**Calculated minimum direct gaps of crystals that contain fluorine**

This table gives the minimum direct gaps of 9 crystals that contain fluorine. The figures were calculated, using HSE03 within VASP 6.6.1. Before these calculations, the structures were relaxed using PBE, which is not the method used for the values here. The column of mean atomic masses needs no calculation, since it comes straight from the formula.

| crystal | mean atomic mass (u) | minimum direct gap (eV) |
|---|---|---|
| KAlF4 (I-4m2) | 24 | 8.307 |
| KGaF4 (I-4m2) | 31 | 7.202 |
| Rb2SnF6 (P-3m1) | 45 | 7.138 |
| Rb2TiF6 (P-3m1) | 37 | 6.657 |
| KNaZn2F6 (Fm-3m) | 31 | 5.519 |
| CoF2 (P4_2/mnm) | 32 | 4.743 |
| SnF2 (P4_12_12) | 52 | 4.704 |
| Na2ScTe2F (Cmmm) | 61 | 1.189 |
| BaZnAsF (P4/nmm) | 74 | 0.868 |

Of the crystals listed, KAlF4 has the largest minimum direct gap (8.307 eV) and BaZnAsF the smallest (0.868 eV). There is a tendency, rather than a strict rule, for a higher mean atomic mass to accompany a smaller minimum direct gap. The trend does not hold for Rb2SnF6 and KNaZn2F6. Although the mean atomic mass of Rb2SnF6 is higher (45 u against 31 u), its minimum direct gap of 7.138 eV is larger than the 5.519 eV of KNaZn2F6. Averaged over the 3 crystals that contain potassium, the minimum direct gap is 7.009 eV. For the remaining crystals it is 4.216 eV.